Computed surface energy, electron affinity and minimum direct gap for films that contain calcium

For 9 films that contain calcium, the surface energy, electron affinity and minimum direct gap come from calculations with PBE in VASP. The table collects them.

| crystal | crystal structure | film | surface energy (J/m²) | electron affinity (eV) | minimum direct gap (eV) |
|---|---|---|---|---|---|
| CaBe2CS(11-20) | P3m1 | 5.1 Å | 0.720 | 2.08 | 1.4 |
| Ca3Se2S(11-20) | P-6m2 | 8.2 Å | 0.680 | 2.53 | 2.3 |
| CaZn2As2(11-20) | P-3m1 | 6.3 Å | 0.639 | 3.62 | 0.6 |
| CaHF(110) | half-Heusler | 5.8 Å | 0.565 | 0.95 | 4.2 |
| BaCaGa4P4(11-20) | P-3m1 | 3.9 Å | 0.488 | 2.61 | 0.8 |
| CaClF(11-20) | P6_3/mmc | 7.8 Å | 0.432 | 1.76 | 5.3 |
| CaF2(111) | fluorite | 12.7 Å | 0.369 | 1.42 | 6.8 |
| CaPbO2(100) | Pmma | 9.8 Å | 0.286 | 2.09 | 1.3 |
| CaCdAsCl(11-20) | P-6m2 | 4.7 Å | 0.149 | 2.75 | 2.0 |

As a tendency, the electron affinity is smaller in crystals whose minimum direct gap is larger. Ca3Se2S(11-20) and CaBe2CS(11-20) break the tendency. With 2.3 eV, Ca3Se2S(11-20) has a larger minimum direct gap than CaBe2CS(11-20), which has 1.4 eV. Yet the electron affinity of Ca3Se2S(11-20), 2.53 eV, is larger than that of CaBe2CS(11-20), 2.08 eV. The mean minimum direct gap is 5.4 eV for the 3 crystals that contain fluorine, and 1.4 eV for the others. CaF2(111) has the largest minimum direct gap in the table, 6.8 eV. CaZn2As2(11-20) has the smallest, 0.6 eV.